### How crystals that contain oxygen compare: minimum direct gap and effective electron mass

Here are 12 crystals that contain oxygen with their minimum direct gap and effective electron mass. None of these numbers were measured. They come from vdW-DF-C09 calculations run in SIESTA. Before these calculations, the structures had been relaxed with PBEsol. The mean atomic mass is simply worked out from the chemical formula, not from the calculations.

```
crystal                    minimum direct gap (eV)  mean atomic mass (u)  electron mass (mₑ)
SnPbO3 (cubic perovskite)                    2.080                    75                0.22
ZrSnPb2O6 (Fm-3m)                            2.466                    72                0.27
BaSn2PbO6 (P4/mmm)                           1.549                    68                0.21
ZrTiPb2O6 (Amm2)                             2.203                    65                0.30
ScBiO3 (R3c)                                 3.147                    60                0.73
SrZrSnPbO6 (I-4)                             3.306                    60                0.42
LuTaGe2O6 (Fm-3m)                            1.202                    60                0.27
LaLuMgO4 (I4mm)                              3.014                    57                0.57
LuAgAs4O12 (P-1)                             0.755                    43                0.41
YNbO4 (P2_1)                                 2.790                    41                1.44
SnSiO4 (C2)                                  2.979                    35                0.76
Mg4SiSnO8 (F-43m)                            3.199                    27                0.32
```

Crystals with a larger effective electron mass mostly have a lower mean atomic mass. The rule is not strict, though. Not every crystal fits. ScBiO3 has a larger effective electron mass than Mg4SiSnO8, 0.73 mₑ against 0.32 mₑ. Yet its mean atomic mass is higher, 60 u against 27 u.

At the top for effective electron mass stands YNbO4, with 1.44 mₑ. At the bottom stands BaSn2PbO6, with 0.21 mₑ. Group the crystals by whether they contain lead. The 5 that do have a mean effective electron mass of 0.28 mₑ. The others have 0.64 mₑ.